## Computed density, minimum optical phonon frequency and longitudinal speed of sound of crystals that contain molybdenum

For 17 crystals that contain molybdenum, the density, minimum optical phonon frequency and longitudinal speed of sound given below were calculated with PET-MAD-S 1.6 using UPET. The mean atomic mass is determined by the formula and is independent of the calculations.

| crystal | structure | density (g/cm³) | min. optical phonon at Γ (cm⁻¹) | mean atomic mass (u) | longitudinal speed of sound (km/s) |
|---|---|---|---|---|---|
| Na2TiMoO6 | P4/mmm | 4.140 | -216.85 | 29 | 8.68 |
| Ti2VMoN4 | Cm | 6.561 | 166.29 | 37 | 8.51 |
| ZrMo3N4 | P2/m | 8.550 | -240.40 | 54 | 7.70 |
| TaMo5N6 | C2/m | 10.164 | 102.35 | 62 | 6.96 |
| VMoC2 | R3m | 5.846 | 125.72 | 43 | 6.86 |
| HfMoN2 | Pnnm | 11.409 | 69.16 | 76 | 6.81 |
| Ta2MoSi6 | C222 | 8.329 | 131.29 | 70 | 6.69 |
| MoSiGe | Fdd2 | 7.715 | 144.38 | 66 | 6.63 |
| TaMoC2 | P-6 | 10.862 | 132.05 | 75 | 6.55 |
| TiNbMo2Si4 | Pmm2 | 6.196 | 105.27 | 56 | 6.55 |
| NbRuMoC | P-6m2 | 9.448 | 52.84 | 75 | 6.49 |
| AlMo6Sn | Pm-3 | 9.420 | 134.97 | 90 | 6.08 |
| W2MoN3 | P-6m2 | 13.838 | 66.13 | 84 | 5.90 |
| NbWMo2 | Heusler | 11.952 | 163.62 | 117 | 5.09 |
| HfTaMo4 | Cmmm | 12.194 | 132.45 | 124 | 4.98 |
| TaWMo2 | Heusler | 14.189 | 144.39 | 139 | 4.82 |
| AgMo | Cmmm | 10.236 | 57.25 | 102 | 4.57 |

Among the crystals listed, Na2TiMoO6 has the highest longitudinal speed of sound, at 8.68 km/s, and AgMo the lowest longitudinal speed of sound, at 4.57 km/s. On the whole, the mean atomic mass falls as the longitudinal speed of sound rises, though the trend admits exceptions. One departure from the trend concerns HfMoN2 and TiNbMo2Si4. The longitudinal speed of sound is 6.81 km/s for HfMoN2 and 6.55 km/s for TiNbMo2Si4, while the mean atomic mass is 76 u and 56 u respectively, so the mean atomic mass of HfMoN2 is higher. A negative entry in the phonon table stands for an imaginary frequency. Such a frequency means that the structure, in this form, is not stable.